Films with (010) faces that contain silicon: work function and density of states near the Fermi level

The table lists work function and density of states near the Fermi level for 9 films with (010) faces that contain silicon, all calculated with PBE in SIESTA. All structures come from an earlier relaxation with PBEsol, a different method.

```
crystal          crystal structure                     film  work function (eV)  DOS within 0.2 eV of the Fermi level (states/eV per atom)
Ba3Al2Si2(010)                Immm                   12.5 Å               1.796                                                       0.61
HfMoSi(010)                   Pnma                    3.5 Å               3.555                                                       0.74
Ti2TaSi3(010)                    –  12 Å, Ta at the surface               3.622                                                       0.65
HfTiSi2(010)                Pmc2_1                   15.3 Å               3.633                                                       0.61
CoNiSi2(010)                Pmc2_1                   17.2 Å               3.890                                                       0.42
TaWSi2Ge2(010)                Amm2                    9.3 Å               4.098                                                       0.57
TiMoSi2(010)                P2_1/m                    6.0 Å               4.175                                                       0.78
Ti2NiPtSi2(010)             P2_1/m                    5.6 Å               4.249                                                       0.97
Co2Pd4Si3(010)                Amm2                   10.3 Å               4.628                                                       0.64
```

No clear link between the work function and the density of states near the Fermi level can be seen here. At the top of the range, Co2Pd4Si3(010) reaches a work function of 4.628 eV. At the bottom stands Ba3Al2Si2(010) with 1.796 eV.